The table lists 6 crystals that contain iron with their formation energy, shear modulus and elastic constant C11. I calculated all values with PET-OMat-S in UPET.

```
crystal	formation energy (eV/atom)	shear modulus (GPa)	C11 (GPa)
Fe5W3 (Im-3m)	0.145	56.61	241
TaFeN2 (P-6m2)	-0.491	73.48	510
Ti2Fe8WMo (P3m1)	-0.135	77.27	253
Mn3GaFe3Bi (P-6m2)	0.215	40.99	117
MnFe2Ni7Pd2 (P4mm)	-0.092	85.45	237
Fe11Ni (P-6m2)	0.056	123.06	345
```

Crystals with a higher elastic constant C11 mostly have a lower formation energy, though not in every case. Fe5W3 and MnFe2Ni7Pd2 do not fit the tendency. With 241 GPa against 237 GPa, Fe5W3 has the higher elastic constant C11, while its formation energy of 0.145 eV/atom is higher than the −0.092 eV/atom of MnFe2Ni7Pd2. The formation energy is highest for Mn3GaFe3Bi and lowest for TaFeN2, at 0.215 eV/atom and −0.491 eV/atom respectively.

These calculations do not show whether every one of these crystals can be made, and some exist only on paper.